Calculated values of the band gap and effective electron mass follow for 6 crystals of three elements. The method is vdW-DF3-opt1, and the program is Quantum ESPRESSO.

| crystal | band gap (eV) | electron mass (mₑ) |
|---|---|---|
| Al3GaOs2 (C2) | 0.417 | 0.5 |
| TiAl2Ru (F-43m) | 0.441 | 0.4 |
| ZrCdN2 (P3m1) | 1.258 | 0.3 |
| Cs2PtCl6 (Fm-3m) | 1.732 | 0.7 |
| ZrZnN2 (P3m1) | 2.066 | 1.5 |
| MgZrN2 (P3m1) | 2.210 | 0.8 |

In most cases, a crystal whose effective electron mass is larger also has a larger band gap. Al3GaOs2 and ZrCdN2 run against this tendency. Al3GaOs2 has the larger effective electron mass, 0.5 mₑ against 0.3 mₑ, but its band gap, 0.417 eV, is smaller than the 1.258 eV of ZrCdN2. Highest value of effective electron mass: ZrZnN2, 1.5 mₑ. Lowest value: ZrCdN2, 0.3 mₑ.